This section reports density and band gap of 10 crystals that contain hydrogen, computed with LDA in VASP. The mean atomic mass requires no calculation beyond the formula of each crystal.

| crystal | density (g/cm³) | mean atomic mass (u) | band gap (eV) |
|---|---|---|---|
| CsKH2F4 (I422) | 3.5 | 31.3 | 6.3 |
| CaH2 (rutile) | 1.6 | 14.0 | 2.3 |
| InHO2 (Pa-3) | 6.7 | 37.0 | 1.9 |
| SrAlGeH (P3m1) | 4.3 | 47.1 | 0.4 |
| SnH5CI3N2 (Amm2) | 3.9 | 45.4 | 0.3 |
| LaNdH6 (R-3m) | 6.2 | 36.1 | 0.0 |
| Pb2HN (R-3m) | 10.9 | 107.4 | 0.0 |
| Hg2H (CdI2 type) | 13.5 | 134.1 | 0.0 |
| CaPbH4 (P-6m2) | 6.4 | 41.9 | 0.0 |
| LuH2 (fluorite) | 9.9 | 59.0 | 0.0 |

A larger band gap mostly goes with a lower density in this set. The tendency does not hold for InHO2 compared with SnH5CI3N2. With a larger band gap (1.9 eV, against 0.3 eV for SnH5CI3N2), InHO2 has a higher density, 6.7 g/cm³ against 3.9 g/cm³.

Band gaps from LDA are usually smaller than measured values.